Here are 11 crystals that contain cadmium together with their volume per atom, effective hole mass and band gap. These values are calculated, not measured: the method is LDA, and the program is SIESTA 5.4.2.

```
crystal	volume per atom (Å³)	hole mass (mₑ)	band gap (eV)
MgCdF4 (P4/mmm)	11.166	1.984	3.8
CdPbS2 (P-4m2)	29.000	0.721	1.0
Cd2PbSeS2 (P3m1)	27.784	0.580	1.1
Mg2ZnCdS4 (Cm)	21.891	0.500	2.2
Zn2Cd4SeS5 (P3m1)	22.838	0.347	0.8
Cd6SeS5 (P3m1)	24.569	0.338	0.8
MgCd3Se2S2 (Amm2)	24.920	0.279	1.2
ZnCdSe2 (P-4m2)	24.737	0.177	0.8
ZnCd3Se4 (Cm)	26.063	0.163	0.7
MgCd2HgTe4 (I-4)	33.223	0.160	0.8
CdTe (zinc blende)	33.157	0.137	0.7
```

Comparing the columns, crystals with a larger effective hole mass mostly have a larger band gap as well. An exception appears with CdPbS2 and Mg2ZnCdS4. Although CdPbS2 has the larger effective hole mass (0.721 mₑ against 0.500 mₑ), its band gap of 1.0 eV is smaller than the 2.2 eV of Mg2ZnCdS4. The same kind of exception turns up again for Zn2Cd4SeS5 and MgCd3Se2S2. Here Zn2Cd4SeS5 has the larger effective hole mass, 0.347 mₑ against 0.279 mₑ for MgCd3Se2S2, yet its band gap of 0.8 eV is smaller than the 1.2 eV found for MgCd3Se2S2. If we pick out the 4 crystals that contain magnesium, their mean band gap is 2.0 eV, compared with 0.8 eV for the remaining ones.